Here we summarize PBE calculations in VASP of the lattice parameter a and band gap for 14 crystals of space group Pm-3m that contain bromine. The column with the mean atomic mass needs no calculation, since it follows from the formula.

| crystal | a (Å) | band gap (eV) | mean atomic mass (u) |
|---|---|---|---|
| Na4BrF3 | 5.209 | 4.966 | 29 |
| Na4BrCl3 | 5.777 | 4.732 | 35 |
| Li4Br3Cl | 5.427 | 5.203 | 38 |
| NaLi3Br4 | 5.669 | 4.591 | 45 |
| Na3LiBr4 | 5.928 | 4.190 | 49 |
| Cu4Br3Cl | 5.346 | 0.000 | 66 |
| Ba3CaBr8 | 7.622 | 3.885 | 91 |
| GaIn3Br3 | 6.034 | 0.000 | 93 |
| La3ScBr3 | 6.233 | 0.000 | 100 |
| La3MnBr3 | 6.089 | 0.000 | 102 |
| La3CoBr3 | 6.039 | 0.000 | 102 |
| La3GaBr3 | 6.145 | 0.000 | 104 |
| Ce3GaBr3 | 6.026 | 0.000 | 104 |
| GaBi3Br3 | 6.147 | 0.000 | 134 |

There is a tendency for the mean atomic mass and the lattice parameter a to rise together, so a higher mean atomic mass usually comes with a larger lattice parameter a. Compare Ce3GaBr3 and Ba3CaBr8. The mean atomic mass is higher for Ce3GaBr3 (104 u against 91 u), but the lattice parameter a of Ce3GaBr3 is smaller (6.026 Å against 7.622 Å), contrary to the trend. Averaged over the 3 crystals that contain chlorine, the lattice parameter a is 5.517 Å. For the rest of the table it is 6.104 Å. With PBE, calculated band gaps tend to come out smaller than measured values.